**Table: change in volume per atom and distance to the site's neighbours for point defects in crystals that contain oxygen**

The following table gives the change in volume per atom and distance to the site's neighbours of 10 point defects in crystals that contain oxygen. Every value in it was calculated with SevenNet-l3i5 in SevenNet 0.13.0.

```
crystal,crystal structure,defect,change in volume (%),mean distance to neighbours (Å)
In2O3,Ia-3,"H-doped, cell of 40 atoms",0.884,2.33
Ta2O5,Cmmm,10% P,6.959,2.31
Ta2VO6,P4_2/mnm,"Bi-doped, cell of 36 atoms",1.449,2.29
MgZnO2,Cm,"La-doped, cell of 32 atoms",4.100,2.27
SrTiO3,cubic perovskite,"F-doped, cell of 40 atoms",0.553,2.09
Si3GeO8,Cmmm,"Ag-doped, cell of 24 atoms",6.988,2.04
AlGa2InO6,R3,"Ge-doped, cell of 40 atoms",-1.408,2.03
MgZn2O3,P3m1,8.33% Cu,-0.108,2.03
LiBO2,I-42d,25% Zn,14.650,1.93
Mg2SiO4,P-3m1,"N-doped, cell of 42 atoms",0.203,1.66
```

I find the largest change in volume per atom for LiBO2 with 25% Zn, at 14.650 %, and the smallest for Ge-doped AlGa2InO6, at -1.408 %. I can make out no clear relation between change in volume per atom and distance to the site's neighbours in this table.